## Crystals that contain barium and their minimum direct gap, mean nearest-neighbour distance and density

The table lists the minimum direct gap, mean nearest-neighbour distance and density of 8 crystals that contain barium. All values were calculated with PBEsol in GPAW 26.7.0.

| crystal | structure | minimum direct gap (eV) | mean nearest-neighbour distance (Å) | density (g/cm³) |
|---|---|---|---|---|
| BaP2C | R-3m | 0.64 | 2.05 | 2.617 |
| BaH2 | rutile | 1.58 | 2.60 | 3.192 |
| Ba3Pb3P4S16 | C2/m | 1.70 | 2.27 | 4.460 |
| BaSr2TiMoO8 | R3m | 2.86 | 1.94 | 4.833 |
| Ba2GeTe3 | P-3m1 | 0.52 | 3.29 | 5.579 |
| Ba3ZrTi2O9 | P4/mmm | 1.94 | 2.16 | 6.176 |
| Ba2TaBiSe6 | Fm-3m | 0.53 | 2.80 | 6.357 |
| BaAg2O2 | I4_1/amd | 1.84 | 2.16 | 7.036 |

Of all crystals in the table, BaAg2O2 has the highest density, at 7.036 g/cm³. The lowest density belongs to BaP2C, at 2.617 g/cm³. For these crystals, the mean nearest-neighbour distance and the density appear unrelated. The mean density is 6.015 g/cm³ for the 3 crystals that contain oxygen. It is 4.441 g/cm³ for the others.